We calculate the densities of 10 crystals that contain carbon with PBEsol+D3(BJ), using VASP 6.6.1, and collect the results below. Unlike the other columns, the mean atomic mass follows from the formula rather than from the calculations.

<table>
<tr><th>crystal</th><th>structure</th><th>mean atomic mass (u)</th><th>density (g/cm³)</th></tr>
<tr><td>CSO</td><td>R3m</td><td>20.0</td><td>1.71</td></tr>
<tr><td>Ti2AlC</td><td>P6_3/mmc</td><td>33.7</td><td>4.25</td></tr>
<tr><td>ZrC</td><td>rock salt</td><td>51.6</td><td>6.88</td></tr>
<tr><td>WC</td><td>WC type</td><td>97.9</td><td>16.04</td></tr>
<tr><td>TiC</td><td>rock salt</td><td>29.9</td><td>5.15</td></tr>
<tr><td>MgAl2C2</td><td>P-3m1</td><td>20.5</td><td>3.07</td></tr>
<tr><td>LaC2</td><td>I4/mmm</td><td>54.3</td><td>5.62</td></tr>
<tr><td>CS2</td><td>Cmce</td><td>25.4</td><td>1.86</td></tr>
<tr><td>NbC</td><td>rock salt</td><td>52.5</td><td>8.10</td></tr>
<tr><td>HfC</td><td>rock salt</td><td>95.3</td><td>13.21</td></tr>
</table>

A higher density usually goes with a higher mean atomic mass in this set. The trend fails for ZrC against LaC2: ZrC leads in density (6.88 g/cm³ against 5.62 g/cm³), but its mean atomic mass is lower (51.6 u against 54.3 u). The larger volume per atom of LaC2 explains why it is less dense than ZrC despite its heavier atoms. Each atom of LaC2 occupies 16.1 Å³, compared with 12.5 Å³ in ZrC, and density is mean atomic mass divided by volume per atom. Moving one element down its group, the density rises at each step: TiC 5.15 g/cm³, ZrC 6.88 g/cm³, HfC 13.21 g/cm³.